### Point defects in crystals that contain molybdenum: maximum shift of a host atom and outward shift of the neighbours

Listed: 14 point defects in crystals that contain molybdenum, with their maximum shift of a host atom and outward shift of the neighbours from PBEsol calculations in the unnamed plane-wave code.

\begin{tabular}{lrrrr}
\hline
crystal & crystal structure & defect & max. shift of a host atom (Å) & mean outward shift of neighbours (Å) \\
\hline
NbWMo & P3m1 & Mo vacancy, cell of 26 atoms & 0.156 & -0.037 \\
W6Mo & C2/m & W vacancy (next to 1 Mo and 7 W), cell of 27 atoms & 0.037 & -0.025 \\
WMo8 & I4/mmm & Mo vacancy (next to 6 Mo and 2 W), cell of 26 atoms & 0.020 & -0.007 \\
MoN & P6\_3/mmc & N vacancy, cell of 31 atoms & 0.058 & 0.001 \\
HfMoCN & P3m1 & N-on-C antisite, cell of 36 atoms & 0.015 & 0.001 \\
Sr2AlMoO6 & Fm-3m & Al-on-Mo antisite, cell of 40 atoms & 0.135 & 0.006 \\
TiNb2Mo4 & Fmm2 & Nb-on-Ti antisite, cell of 28 atoms & 0.028 & 0.007 \\
TiMo8 & I4/mmm & Ti-on-Mo antisite (next to 6 Mo and 2 Ti), cell of 27 atoms & 0.026 & 0.017 \\
W2MoSi5Ge & Cm & Ge-on-Si antisite (next to 1 Mo, 5 Si and 4 W), cell of 27 atoms & 0.029 & 0.021 \\
Re3MoTe4S4 & R3m & Mo-on-Te antisite (next to 3 Re), cell of 48 atoms & 0.095 & 0.023 \\
TaWMoP3 & P3m1 & Ta-on-Mo antisite, cell of 24 atoms & 0.025 & 0.024 \\
WMoS4 & – & S-on-W antisite, sheet, cell of 36 atoms & 0.096 & 0.047 \\
CoNi3MoSi7 & R3m & Mo-on-Si antisite (site 7 of 7), cell of 36 atoms & 0.108 & 0.088 \\
Na2MoO4 & spinel & Na vacancy, cell of 27 atoms & 0.140 & 0.099 \\
\hline
\end{tabular}

The outward shift of the neighbours does not follow the maximum shift of a host atom in any clear way. The largest maximum shift of a host atom belongs to the Mo vacancy in NbWMo, at 0.156 Å. The smallest belongs to the N-on-C antisite in HfMoCN, at 0.015 Å.